The table below lists 15 films that contain indium with their ionisation energy, electron affinity and band gap, all calculated with revTPSS in VASP. The crystal structures were relaxed with r2SCAN beforehand, and these calculations use those geometries.

| crystal | crystal structure | film | ionisation energy (eV) | electron affinity (eV) | band gap (eV) |
|---|---|---|---|---|---|
| Al3In2P5(11-20) | R3m | 6.0 Å | 5.533 | 4.86 | 0.7 |
| InI(001) | Cmcm | 11.7 Å | 5.302 | 3.46 | 1.8 |
| AgInTe2(110) | I-42d | 9.1 Å | 5.223 | 4.00 | 1.2 |
| AlInSbP(11-20) | R3m | 10.7 Å | 5.049 | 4.21 | 0.8 |
| In3AsP2(010) | Imm2 | 18.9 Å | 5.008 | 4.24 | 0.8 |
| In3As2P(100) | I-4m2 | 8.5 Å | 4.992 | 3.93 | 1.1 |
| AlGa2In2Sb5(11-20) | R3m | 4.5 Å | 4.935 | 3.73 | 1.2 |
| Al2InSb2As(010) | Cm | 8.7 Å | 4.931 | 3.99 | 0.9 |
| GaIn2SbAs2(100) | Imm2 | 8.6 Å | 4.878 | 3.81 | 1.1 |
| InAs(110) | zinc blende | 10.8 Å | 4.871 | 4.10 | 0.8 |
| In3Sb2As(010) | Imm2 | 6.8 Å | 4.787 | 4.45 | 0.3 |
| ScAl2InN4(11-20) | P3m1 | 8.3 Å | 4.685 | 3.14 | 1.5 |
| InSb(110) | zinc blende | 9.3 Å | 4.595 | 3.79 | 0.8 |
| Sc3AlInN5(010) | Imm2 | 9.0 Å | 3.893 | 2.93 | 1.0 |
| YScInN3(110) | I4mm | 9.4 Å | 3.615 | 2.67 | 0.9 |

In3Sb2As(010) sits at the low end with a band gap of 0.3 eV, and InI(001) at the high end with 1.8 eV. The electron affinity and the band gap tend to move in opposite directions in this table. AgInTe2(110) has a larger electron affinity than YScInN3(110) (4.00 eV vs. 2.67 eV), yet the band gap of AgInTe2(110) is larger: 1.2 eV vs. 0.9 eV.